### Change in volume per atom and distance to the site's neighbours of point defects in crystals that contain silicon

The table lists change in volume per atom and distance to the site's neighbours for 8 point defects in crystals that contain silicon, calculated with PET-OMat-S in UPET.

| crystal | crystal structure | defect | change in volume (%) | mean distance to neighbours (Å) |
|---|---|---|---|---|
| WSiGe | Cm | Bi-doped, cell of 36 atoms | 2.9 | 2.83 |
| Pd4SiGe3 | P2_1/m | 12.5% Au | 2.1 | 2.83 |
| SiGe | P-6m2 | 6.25% In | 1.9 | 2.58 |
| CoSi2 | fluorite | Ga-doped, cell of 24 atoms | 1.5 | 2.38 |
| Si7Ge5 | Cm | 7.14% Al | 1.2 | 2.46 |
| W2MoSi6 | Immm | As-doped, cell of 27 atoms | 0.8 | 2.66 |
| Cu4SiGeO8 | I-4 | 6.25% N | -0.1 | 1.75 |
| Si6Ge5Sn | P3m1 | Co-doped, cell of 36 atoms | -0.7 | 2.30 |

In most cases, the larger the distance to the site's neighbours, the larger the change in volume per atom. The tendency does not hold for As-doped W2MoSi6 and Ga-doped CoSi2. Although the distance to the site's neighbours of As-doped W2MoSi6 (2.66 Å) is larger than that of Ga-doped CoSi2 (2.38 Å), its change in volume per atom (0.8 %) is smaller than that of Ga-doped CoSi2 (1.5 %).